The table summarizes SevenNet-l3i5 results from SevenNet 0.13.0 for the shear modulus and elastic constant C44 of 12 crystals of two elements. The mean atomic mass is included for reference. It follows from the formula and is not an outcome of the calculations.

\begin{tabular}{lrrrr}
\hline
crystal & structure & mean atomic mass (u) & shear modulus (GPa) & C44 (GPa) \\
\hline
SnSe2 & Fd-3m & 92 & 13 & 15.7 \\
InP & rock salt & 73 & 26 & 21.1 \\
Fe5Pd & P-6m2 & 64 & 51 & 49.4 \\
Hf8C5 & R-3m & 114 & 86 & 79.8 \\
FeIr3 & Cu3Au type & 158 & 140 & 187.6 \\
AlP & rock salt & 29 & 50 & 40.6 \\
YCu & CsCl type & 76 & 24 & 23.4 \\
Zn3Ru2 & P4\_132 & 80 & 24 & 27.8 \\
Si7Ge5 & P3m1 & 47 & 41 & 37.9 \\
Zr3As4 & I-43d & 82 & 41 & 38.4 \\
ZrO2 & P4\_2/nmc & 41 & 43 & 6.8 \\
CoAg & WC type & 83 & 44 & 33.9 \\
\hline
\end{tabular}

There is a general trend for the elastic constant C44 to be higher where the shear modulus is higher. Not every crystal follows this pattern. Compare ZrO2 and Zn3Ru2, whose shear modulus values are 43 GPa and 24 GPa, respectively. Although the shear modulus of ZrO2 is higher, its elastic constant C44 (6.8 GPa) is lower than that of Zn3Ru2 (27.8 GPa). CoAg and Zr3As4 also go against the tendency. With 44 GPa, CoAg has the higher shear modulus of the two (Zr3As4: 41 GPa), but its elastic constant C44 of 33.9 GPa is lower than the 38.4 GPa found for Zr3As4. The highest shear modulus in the table belongs to FeIr3 (140 GPa), and the lowest to SnSe2 (13 GPa).